The table lists mean nearest-neighbour distance and surface energy for 16 films that contain arsenic, calculated with PET-OMat-S in UPET 0.3.1.

```
crystal             crystal structure    film  mean nearest-neighbour distance (Å)  surface energy (J/m²)
Sr2As(100)                     I4/mmm   4.8 Å                                3.132                  0.159
Ga5Sb4As(010)                      Cm   4.3 Å                                2.563                  0.377
Al2BiAs(11-20)                    R3m   8.6 Å                                2.548                  0.395
In2AsP(110)                     I-42d   4.3 Å                                2.553                  0.416
AlBAs2(11-20)                     R3m   3.7 Å                                2.108                  0.443
Ga5InAs3P3(10-10)                P31m  12.0 Å                                2.409                  0.475
BaNi2As2(101)                  I4/mmm  11.5 Å                                2.514                  0.511
Al2Ga3As3P2(11-20)                R3m   4.0 Å                                2.372                  0.534
La5As4P(010)                     Immm  12.2 Å                                3.010                  0.558
Al3Ga3Sb2As3P(010)                 Cm   6.1 Å                                2.472                  0.578
Ga3AsP2(010)                       Cm  11.7 Å                                2.384                  0.625
Ga5AsP3N(100)                    Imm2   7.5 Å                                2.249                  0.642
Al2InAsP2(100)                   Imm2   6.0 Å                                2.408                  0.734
NaBeAs(11-20)                P6_3/mmc   7.6 Å                                2.371                  0.787
Ga3AsN2(010)                   Cmc2_1   8.9 Å                                2.008                  0.847
CaFe2AsP(100)                    I4mm   5.8 Å                                2.382                  1.444
```

Of all entries, Sr2As(100) has the largest mean nearest-neighbour distance and Ga3AsN2(010) the smallest mean nearest-neighbour distance, at 3.132 Å and 2.008 Å. In most cases a crystal with a higher surface energy has a smaller mean nearest-neighbour distance. Compared with AlBAs2(11-20), Al2InAsP2(100) has the higher surface energy (0.734 J/m² against 0.443 J/m²), yet its mean nearest-neighbour distance of 2.408 Å is larger than the 2.108 Å of AlBAs2(11-20).